What follows is a table of minimum optical phonon frequency, density and volume per atom for 6 crystals that contain tin, computed with MACE-MPA-0 in MACE. I should add that the mean atomic mass was not calculated in the runs. You get it from the formula alone.

```
crystal      structure  min. optical phonon at Γ (cm⁻¹)  density (g/cm³)  volume per atom (Å³)  mean atomic mass (u)
MgHgSn2As4         I-4                             19.6            5.444                  29.1                 95.25
Sn7Se5S2          R-3m                             12.7            5.681                  26.9                 92.14
Hf2Si3Sn2C3        R3m                            -48.7            7.230                  16.4                 71.47
HfGe2SnO8        P-4m2                            -55.2            7.221                  10.9                 47.54
Sr2ZrSnO6         I4/m                            -80.5            5.693                  14.0                 48.12
SiSnS4           F-43m                           -134.6            1.484                  51.3                 45.84
```

Of the crystals in the table, MgHgSn2As4 has the highest minimum optical phonon frequency (19.6 cm⁻¹) and SiSnS4 the lowest minimum optical phonon frequency (-134.6 cm⁻¹). The minimum optical phonon frequency and the mean atomic mass mostly move together in this table, with a higher minimum optical phonon frequency usually meaning a higher mean atomic mass. The tendency does not hold for HfGe2SnO8 and Sr2ZrSnO6. Although HfGe2SnO8 has a higher minimum optical phonon frequency (-55.2 cm⁻¹ against -80.5 cm⁻¹), its mean atomic mass (47.54 u) is lower than that of Sr2ZrSnO6 (48.12 u). When you read the phonon frequencies below, look out for negative values. They stand for imaginary frequencies, and they tell us that the structure is not stable as it is.